## Calculated phonon-limited resistivity at 300 K, volume per atom and density of states near the Fermi level for crystals that contain hafnium

The phonon-limited resistivity at 300 K, volume per atom and density of states near the Fermi level below were calculated for 9 crystals that contain hafnium with r2SCAN, using the unnamed code.

| crystal | structure | resistivity from phonons at 300 K (μΩ cm) | volume per atom (Å³) | DOS within 0.2 eV of the Fermi level (states/eV per atom) |
|---|---|---|---|---|
| HfTi3N4 | Pmmm | 24.8 | 10.10 | 0.383 |
| HfN | NiAs type | 17.1 | 11.61 | 0.250 |
| ZrHf3N4 | Pmmm | 17.5 | 11.71 | 0.299 |
| Zr2HfN3 | P-3m1 | 17.2 | 11.91 | 0.303 |
| Hf3TaC4 | Pm-3m | 16.6 | 12.08 | 0.176 |
| Hf2RuC | P6_3/mmc | 32.8 | 15.10 | 0.599 |
| HfTi2NiSi4 | Pm | 84.8 | 15.20 | 0.537 |
| HfTaMo4 | Cmmm | 6.1 | 16.75 | 0.498 |
| ZrHfC | R3m | 30.0 | 16.82 | 0.545 |

In most cases, a crystal with a higher density of states near the Fermi level also has a higher phonon-limited resistivity at 300 K. Compare HfTaMo4 and ZrHf3N4: the density of states near the Fermi level of HfTaMo4 is higher (0.498 states/eV per atom against 0.299 states/eV per atom), but its phonon-limited resistivity at 300 K is lower (6.1 μΩ cm against 17.5 μΩ cm). HfTi2NiSi4 tops the table in phonon-limited resistivity at 300 K with 84.8 μΩ cm, while HfTaMo4 is at the bottom with 6.1 μΩ cm. With 0.537 states/eV per atom and 0.545 states/eV per atom, HfTi2NiSi4 and ZrHfC are close in density of states near the Fermi level, while their phonon-limited resistivity at 300 K is clearly apart (84.8 μΩ cm and 30.0 μΩ cm).